Here are 9 crystals that contain nitrogen. For each I give the mean nearest-neighbour distance and density as I calculated them at the r2SCAN level with the unnamed plane-wave code.

| crystal | structure | mean nearest-neighbour distance (Å) | density (g/cm³) |
|---|---|---|---|
| ZrHfW2N4 | I-4m2 | 2.1886 | 13.2 |
| Nb2VN3 | C2/m | 2.1187 | 7.7 |
| HfTi3CN3 | Amm2 | 2.1455 | 7.6 |
| Ga7BN8 | Pm | 1.8275 | 6.0 |
| ScAlInN3 | P3m1 | 2.1756 | 5.9 |
| GeSn5N8 | Pm | 1.9773 | 5.8 |
| AlGa5N6 | P31m | 1.9210 | 5.7 |
| AlSbAsN | P3m1 | 2.1750 | 4.7 |
| MgSc2N | P6_3/mmc | 2.4744 | 3.0 |

In this table, density does not follow mean nearest-neighbour distance in any consistent direction. Take ZrHfW2N4 and AlSbAsN: the mean nearest-neighbour distance hardly differs (2.1886 Å against 2.1750 Å), while the density goes from 13.2 g/cm³ to 4.7 g/cm³. Of all the crystals here, ZrHfW2N4 has the highest density, 13.2 g/cm³, and MgSc2N the lowest density, 3.0 g/cm³.